Calculated formation energy, mean nearest-neighbour distance and density of crystals that contain vanadium

Listed below are 7 crystals that contain vanadium, each with its formation energy, mean nearest-neighbour distance and density as calculated with PET-OMat-S in UPET.

```
crystal    structure  formation energy (eV/atom)  mean nearest-neighbour distance (Å)  density (g/cm³)
ZrVMo2          P2/m                      0.0745                                 2.67             8.37
V4AlPd2Bi         Cm                     -0.0014                                 2.54             8.62
V3Si4As2        C222                     -0.3026                                 2.50             5.68
VW2MoSi8      P4/mmm                     -0.3951                                 2.58             7.60
V3S2             R32                     -0.4666                                 2.31             5.01
V2MnCuS7          C2                     -0.4670                                 2.24             3.30
TaVB2           R-3m                     -0.5136                                 2.20             9.57
```

Between TaVB2 and ZrVMo2 lies the full spread in formation energy, from -0.5136 eV/atom to 0.0745 eV/atom. As a rule, the formation energy tends to be higher where the mean nearest-neighbour distance is larger. An exception appears with VW2MoSi8 and V4AlPd2Bi. Although VW2MoSi8 has the larger mean nearest-neighbour distance (2.58 Å against 2.54 Å), its formation energy of -0.3951 eV/atom is lower than the -0.0014 eV/atom of V4AlPd2Bi.